Calculated elastic constant C11, formation energy and Debye temperature of crystals of space group I4/mmm

The calculations cover 12 crystals of space group I4/mmm. They were run with PET-OMat-S in UPET 0.3.1. The table collects the resulting elastic constant C11, formation energy and Debye temperature. Unlike the other columns, the mean atomic mass is not computed. It is taken from the formula.

| crystal | C11 (GPa) | formation energy (eV/atom) | mean atomic mass (u) | elastic Debye temperature (K) |
|---|---|---|---|---|
| Ta2NbC3 | 531 | −0.6032 | 81.8 | 563.1 |
| HfTa2C3 | 522 | −0.7828 | 96.1 | 539.5 |
| Ti2NbCN2 | 474 | −1.3040 | 38.1 | 760.8 |
| HfTi2CN2 | 458 | −1.4750 | 52.4 | 678.3 |
| Hf2Nb2VN5 | 417 | −1.2849 | 66.4 | 526.4 |
| Ni2Cu2Rh | 273 | 0.0879 | 69.5 | 377.7 |
| V3Cu2 | 235 | 0.0251 | 56.0 | 402.8 |
| MnNi2Cu2 | 194 | 0.0915 | 59.9 | 390.4 |
| Fe2NiPt | 187 | −0.1620 | 91.4 | 451.6 |
| TiGa5Cu2 | 151 | −0.1820 | 65.4 | 289.1 |
| LiHf2 | 133 | 0.1437 | 121.3 | 206.2 |
| CsV2P2 | 64 | −0.5265 | 59.3 | 259.7 |

Ti2NbCN2 has the highest Debye temperature here, 760.8 K. LiHf2 has the lowest, 206.2 K. A higher elastic constant C11 usually means a higher Debye temperature in this table. The link is a tendency, not an exact one. An exception appears with Ni2Cu2Rh and Fe2NiPt. Of the two, Ni2Cu2Rh has the higher elastic constant C11: 273 GPa versus 187 GPa. Its Debye temperature, however, is lower: 377.7 K versus 451.6 K.